For 17 crystals that contain germanium, the table gives the volume per atom and density that PBE calculations in VASP yield. The formula alone fixes the mean atomic mass, so this column does not depend on the calculations.

| crystal | structure | volume per atom (Å³) | density (g/cm³) | mean atomic mass (u) |
|---|---|---|---|---|
| K2Au8GeSn3 | Fmm2 | 24.136 | 10.2 | 148.77 |
| Mn2HgGe | Pmmm | 15.906 | 10.0 | 95.77 |
| InNi4Ge | P-6m2 | 13.060 | 8.9 | 70.37 |
| ZrTaSiGe | Pmm2 | 17.578 | 8.8 | 93.22 |
| CoNi3Ge4 | R3 | 13.037 | 8.4 | 65.69 |
| CoAgGe2 | Pmn2_1 | 16.781 | 7.7 | 78.02 |
| MgNi2AgGe2 | Pmn2_1 | 15.341 | 7.1 | 65.80 |
| Ni3Si2Ge | Pmm2 | 12.297 | 6.9 | 50.81 |
| GeSb | P4/mmm | 25.525 | 6.3 | 97.19 |
| ZrHfGe2O8 | I-4m2 | 12.093 | 6.2 | 45.25 |
| CaMgHfGe2 | Cmmm | 21.021 | 6.1 | 77.63 |
| Cu2GePbSe4 | I-4 | 26.183 | 5.7 | 90.35 |
| ZrTi3Si2Ge2 | Pm | 16.319 | 5.5 | 54.53 |
| CdGe3Te2S2 | P4/mmm | 24.381 | 5.5 | 81.20 |
| GeSn | Imm2 | 29.935 | 5.3 | 95.67 |
| Si2GeSnC2 | Cm | 15.464 | 4.9 | 45.26 |
| Si4GeC3 | P3m1 | 13.590 | 3.4 | 27.63 |

Of all entries, GeSn has the largest volume per atom, at 29.935 Å³, and ZrHfGe2O8 the smallest volume per atom, at 12.093 Å³. Crystals with a larger volume per atom mostly have a higher mean atomic mass as well. The tendency does not hold for CaMgHfGe2 and Mn2HgGe. Although CaMgHfGe2 has a larger volume per atom (21.021 Å³ against 15.906 Å³), its mean atomic mass is lower than that of Mn2HgGe (77.63 u against 95.77 u).

Volumes from PBE usually come out slightly larger than measured ones, which makes the densities slightly too low. Some of these crystals exist only on paper, and calculations like these cannot show whether all of them can be made.